Crystals of space group Pmm2 that contain oxygen and their volume per atom, maximum zone-centre phonon frequency without LO shift, density and minimum optical phonon frequency

For 8 crystals of space group Pmm2 that contain oxygen, the volume per atom, maximum zone-centre phonon frequency without LO shift, density and minimum optical phonon frequency were calculated with SevenNet-0. The calculations were run in SevenNet 0.13.0, and the results are collected in the table below.

| crystal | volume per atom (Å³) | max. phonon at Γ, no LO shift (cm⁻¹) | density (g/cm³) | min. optical phonon at Γ (cm⁻¹) |
|---|---|---|---|---|
| VPb2SbO6 | 13.48 | 582 | 8.41 | −32.6 |
| Ba2SrZr3O9 | 15.22 | 753 | 5.67 | 43.6 |
| Sr2SnPbO6 | 14.98 | 662 | 6.62 | −50.3 |
| Sr2LaTaO6 | 17.88 | 775 | 5.49 | −59.0 |
| ScTaGe2O6 | 13.69 | 823 | 5.66 | −232.6 |
| BaSrZrPbO6 | 15.66 | 707 | 6.57 | −99.1 |
| CsLiTa2O6 | 19.21 | 895 | 5.17 | 60.1 |
| HfSnPb2O6 | 14.41 | 691 | 9.31 | −55.3 |

No clear trend connects the minimum optical phonon frequency with the volume per atom here. The minimum optical phonon frequency ranges from −232.6 cm⁻¹ for ScTaGe2O6 to 60.1 cm⁻¹ for CsLiTa2O6. Some frequencies in the table carry a negative sign. These entries stand for imaginary modes. Their presence shows that the structure is not stable in this form. These calculations say nothing about whether every crystal listed can be made. Some of the crystals exist only on paper.